Calculations with PET-MAD-S 1.6, run in UPET, gave the Poisson's ratio and volume per atom of 10 crystals of space group C2/m, which are listed in the table. No calculation was needed for the mean atomic mass, which followed from the formula.

| crystal | mean atomic mass (u) | Poisson's ratio | volume per atom (Å³) |
|---|---|---|---|
| Sn2Pb2Te3Se | 139.20 | 0.2758 | 32.5 |
| Cu3SbTe4 | 102.85 | 0.3297 | 24.0 |
| AlGaSe3 | 66.72 | 0.2798 | 22.5 |
| AlWSe4 | 87.78 | 0.2348 | 21.7 |
| Mg5Al2 | 25.07 | 0.2747 | 21.1 |
| AlGaS3 | 38.58 | 0.2699 | 19.0 |
| Cd2Bi2O7 | 68.62 | 0.3473 | 16.6 |
| Hf3C2N | 95.58 | 0.1962 | 12.2 |
| Nb3CN2 | 53.12 | 0.2910 | 11.0 |
| Sc2Al3GaIn2N8 | 36.39 | 0.2449 | 10.2 |

The Poisson's ratio ranged from 0.1962 for Hf3C2N to 0.3473 for Cd2Bi2O7, so these two crystals had the lowest and the highest Poisson's ratio in the set. The values did not reveal any clear link between the volume per atom and the Poisson's ratio.